## Shear modulus and Debye temperature of crystals that contain silicon

For 6 crystals that contain silicon we calculated the shear modulus and Debye temperature with r2SCAN+SOC in the unnamed plane-wave code, and the table collects those values. The mean atomic mass is set by the formula alone, and the calculations don't enter into it.

| crystal | shear modulus (GPa) | elastic Debye temperature (K) | mean atomic mass (u) |
|---|---|---|---|
| PdMoSi2 (P4/mmm) | 24.6 | 251.3 | 64.64 |
| PdRuSi2 (P4/mmm) | 52.4 | 357.6 | 65.91 |
| TiSiO4 (C2) | 16.1 | 337.6 | 23.32 |
| Si4Sn (C2/m) | 55.7 | 472.2 | 46.21 |
| Si4Ge (C2/m) | 66.5 | 567.0 | 36.99 |
| RuSi (CsCl type) | 123.7 | 543.6 | 64.58 |

There's a tendency here. Where the shear modulus is higher, the Debye temperature is usually higher as well. If you compare PdMoSi2 with TiSiO4, it goes against the trend. PdMoSi2 has the higher shear modulus (24.6 GPa against 16.1 GPa), and still its Debye temperature (251.3 K) is lower than that of TiSiO4 (337.6 K). Among these crystals, RuSi has the highest shear modulus, 123.7 GPa, while TiSiO4 has the lowest, 16.1 GPa.